Listed here are the minimum direct gap and effective electron mass of 9 crystals of four elements, each value calculated with RPBE in Quantum ESPRESSO. Before the calculations, the crystal structures had been relaxed with PBEsol.

```
crystal	structure	minimum direct gap (eV)	electron mass (mₑ)
Cs2Ca2BrCl5	Cmmm	5.388	0.7
Rb2Ca2BrCl5	Cmmm	5.123	0.4
K2Ca2BrCl5	Cmmm	4.860	0.5
Cs2LiBiBr6	Fm-3m	3.389	0.5
MgAlInO4	R3m	3.045	0.3
YV2BiO8	I-4	2.532	2.3
TiHgB2O6	R-3	2.522	1.1
ScAlInN3	Cm	2.193	0.3
Y2ScInN4	C2/m	1.492	0.4
```

Knowing the minimum direct gap of a crystal in this table tells little about its effective electron mass. For K2Ca2BrCl5 0.5 mₑ, Rb2Ca2BrCl5 0.4 mₑ, Cs2Ca2BrCl5 0.7 mₑ, I find the effective electron mass going up at some steps and down at others. I would point to YV2BiO8 and TiHgB2O6, whose minimum direct gap is 2.532 eV and 2.522 eV, nearly the same, while the effective electron mass is 2.3 mₑ for YV2BiO8 and 1.1 mₑ for TiHgB2O6.